Calculations with HSE06 in the unnamed plane-wave code gave the lattice parameter c and mean nearest-neighbour distance of the 10 crystals of the CdI2 type listed here.

\begin{tabular}{lrr}
\hline
crystal & c (Å) & mean nearest-neighbour distance (Å) \\
\hline
Cu2Ir & 6.389 & 2.5788 \\
BaGe2 & 5.377 & 2.8452 \\
CoTe2 & 5.554 & 2.5300 \\
Ti2C & 4.903 & 2.0991 \\
BaSn2 & 5.623 & 3.1316 \\
NiTe2 & 5.328 & 2.5673 \\
AsTe2 & 5.451 & 2.9097 \\
Hf2C & 5.324 & 2.2715 \\
Cu2Ru & 6.486 & 2.5799 \\
Mo2C & 4.596 & 2.0948 \\
\hline
\end{tabular}

The crystals with the larger lattice parameter c generally also had the larger mean nearest-neighbour distance. Not every crystal followed this tendency. Cu2Ir, with a lattice parameter c of 6.389 Å, had a larger lattice parameter c than AsTe2 (5.451 Å), yet its mean nearest-neighbour distance of 2.5788 Å was smaller than the 2.9097 Å of AsTe2.